# Table of refractive index and transverse speed of sound for crystals with the spinel structure

For 14 crystals with the spinel structure, the refractive index and transverse speed of sound were calculated with PBEsol in VASP and collected in the table below.

| crystal | long-wavelength refractive index | transverse speed of sound (km/s) |
|---|---|---|
| MgAl2Se4 | 2.6 | 2.55 |
| Ge2SiN4 | 2.5 | 5.82 |
| Y2MgS4 | 2.4 | 2.68 |
| Sc2CdO4 | 2.2 | 3.42 |
| Sc2ZnO4 | 2.1 | 4.15 |
| HfZn2O4 | 2.1 | 2.49 |
| ZnGa2O4 | 2.0 | 3.64 |
| Mg2SnO4 | 2.0 | 3.70 |
| CdAl2O4 | 1.9 | 3.66 |
| MgGa2O4 | 1.9 | 3.88 |
| Li2MoO4 | 1.9 | 3.14 |
| ZnAl2O4 | 1.9 | 4.75 |
| Li2CdCl4 | 1.8 | 1.87 |
| Mg2SiO4 | 1.7 | 5.79 |

MgAl2Se4 showed the highest refractive index in the table (2.6), while the lowest refractive index, 1.7, was found for Mg2SiO4. Sorting the crystals by transverse speed of sound left their values of refractive index without any clear pattern. Although the transverse speed of sound of Ge2SiN4 (5.82 km/s) was close to that of Mg2SiO4 (5.79 km/s), the refractive index differed markedly between them, 2.5 against 1.7. Averaged over the 10 crystals that contain oxygen, the refractive index was 2.0, and over the rest 2.3.